Table of gap between filled and empty levels and defect formation energy for point defects in crystals that contain oxygen

This entry collects gap between filled and empty levels and defect formation energy of 6 point defects in crystals that contain oxygen, each obtained with PBEsol in Quantum ESPRESSO.

\begin{tabular}{lrrrr}
\hline
crystal & crystal structure & defect & gap between filled and empty levels (eV) & defect formation energy (eV) \\
\hline
TiFe2PbO6 & R3 & Fe vacancy (site 1 of 2), cell of 39 atoms & 0.18 & 2.85 \\
Sr5CdO6 & Pmmm & Sr vacancy (site 3 of 3), cell of 23 atoms & 0.00 & 7.88 \\
LiTaO3 & R3c & Li-on-Ta antisite, cell of 40 atoms & 0.00 & 13.83 \\
AlGaIn2O6 & R3 & Ga-on-In antisite (site 2 of 2), cell of 40 atoms & 2.14 & -0.47 \\
Ba2HfTiO6 & Amm2 & Ba interstitial, cell of 31 atoms & 0.00 & 9.78 \\
Mg2Zn3O5 & Imm2 & O vacancy (site 2 of 3), cell of 29 atoms & 1.65 & 4.77 \\
\hline
\end{tabular}

Crystals with a higher defect formation energy mostly have a smaller gap between filled and empty levels, though not without exception. Compare the O vacancy in Mg2Zn3O5 with the Fe vacancy in TiFe2PbO6: the defect formation energy is 4.77 eV against 2.85 eV, while the gap between filled and empty levels is 1.65 eV against 0.18 eV, so the gap between filled and empty levels of the O vacancy in Mg2Zn3O5 is larger despite its higher defect formation energy. All defects are in the neutral state. Their energies refer to exchange of atoms with the pure elements.